The table below lists the calculated mean nearest-neighbour distance and lattice parameter c of 6 crystals of space group P2_1/m, obtained with revPBE in SIESTA. The mean atomic mass is not a calculated result: it follows directly from the formula.

| crystal | mean nearest-neighbour distance (Å) | mean atomic mass (u) | c (Å) |
|---|---|---|---|
| Cu2AgSn | 2.7084 | 88.42 | 5.849 |
| Al2Ni | 2.5186 | 37.55 | 6.599 |
| CoNiSiGe | 2.3196 | 54.59 | 5.977 |
| ZrHfTaN3 | 2.2385 | 82.11 | 7.870 |
| ZrHfNbN3 | 2.2319 | 67.44 | 7.851 |
| ZrHfRuN3 | 2.1899 | 68.80 | 7.799 |

At the top of the range stands Cu2AgSn, with a mean nearest-neighbour distance of 2.7084 Å. At the bottom stands ZrHfRuN3, with 2.1899 Å. Lattice parameter c and mean nearest-neighbour distance tend to move in opposite directions here, a larger lattice parameter c mostly coming with a smaller mean nearest-neighbour distance. Against the tendency, ZrHfTaN3 combines a larger lattice parameter c than ZrHfRuN3 (7.870 Å against 7.799 Å) with a mean nearest-neighbour distance that is larger (2.2385 Å against 2.1899 Å).